### Distance to the site's neighbours, change in volume per atom and substitution energy for a set of point defects in crystals that contain germanium

I run MACE-MPA-0 calculations in MACE 0.3.16 for 12 point defects in crystals that contain germanium, and the table shows the resulting distance to the site's neighbours, change in volume per atom and substitution energy.

| crystal | crystal structure | defect | mean distance to neighbours (Å) | change in volume (%) | substitution energy (eV) |
|---|---|---|---|---|---|
| SiGe | zinc blende | Al-doped, cell of 32 atoms | 2.481 | 0.825 | 0.1 |
| Sc2Ge2Te4Se | Cm | Pb-doped, cell of 36 atoms | 3.158 | 2.588 | 2.2 |
| Si7Ge | Cm | P-doped, cell of 32 atoms | 2.349 | -0.891 | -0.1 |
| Si4GeC3 | P-43m | B-doped, cell of 32 atoms | 1.928 | -4.283 | -2.2 |
| MnAlGe | P4/nmm | Hg-doped, cell of 24 atoms | 2.799 | 2.594 | 1.6 |
| Fe6Ge2B | P-62m | Si-doped, cell of 27 atoms | 2.410 | -1.196 | -0.8 |
| SiGe2Sn | Pm | Co-doped, cell of 24 atoms | 2.314 | -0.442 | 1.0 |
| ZnGeAs2 | I-42d | P-doped, cell of 32 atoms | 2.397 | -0.863 | -0.1 |
| Ni4Pd3SiGe4 | I4mm | Co-doped, cell of 24 atoms | 2.635 | -1.969 | 1.0 |
| Mg2SiGeN4 | P2_1 | S-doped, cell of 32 atoms | 2.307 | 3.683 | 1.6 |
| Ti2Si3Ge | P2 | Ga-doped, cell of 36 atoms | 2.715 | -0.113 | 0.2 |
| Si3Ge3N8 | P-6 | S-doped, cell of 42 atoms | 2.156 | 2.617 | 2.5 |

The change in volume per atom is largest for S-doped Mg2SiGeN4, at 3.683 %, and smallest for B-doped Si4GeC3, at -4.283 %. I see a tendency for the change in volume per atom to be larger in crystals whose substitution energy is higher. Co-doped Ni4Pd3SiGe4 and P-doped ZnGeAs2 go against this: Co-doped Ni4Pd3SiGe4 has the higher substitution energy (1.0 eV against -0.1 eV), yet its change in volume per atom is smaller, -1.969 % against -0.863 %.

The defects are neutral, and their energies refer to atoms exchanged with the pure elements.